Results for crystals of three elements: minimum direct gap and volume per atom

The table lists the minimum direct gap and volume per atom of 15 crystals of three elements, calculated with LDA in SIESTA 5.4.2.

```
crystal           minimum direct gap (eV)  volume per atom (Å³)
Cd3Hg2S5 (I-4m2)                      0.4                 24.39
K2PdO2 (Immm)                         1.4                 16.05
MgZn3O4 (P3m1)                        1.4                 11.52
Sc2B3N5 (C2)                          1.7                  8.43
Al2GaSb3 (Imm2)                       1.0                 28.62
WMo2S6 (P-6m2)                        1.7                 17.45
PNO (Cc)                              5.5                 11.97
LiGaO2 (Pna2_1)                       3.3                 10.45
AlIn3O6 (R3)                          1.9                 11.35
AlGa2As3 (P3m1)                       0.8                 22.53
CaSb2O6 (P-31m)                       2.6                 13.23
MgSn3O4 (P4mm)                        1.1                 16.62
GePbC2 (P-6m2)                        0.8                 17.35
AlInO3 (R-3c)                         2.2                  9.70
ScTaO4 (P2_1)                         3.1                 10.47
```

There is an inverse tendency: where the minimum direct gap is larger, the volume per atom is usually smaller. PNO is an exception to this: its minimum direct gap is larger than that of Sc2B3N5 (5.5 eV against 1.7 eV), yet its volume per atom is larger (11.97 Å³ against 8.43 Å³). Averaged over the 9 crystals that contain oxygen, the volume per atom is 12.37 Å³. For the rest of the table the mean is 19.80 Å³.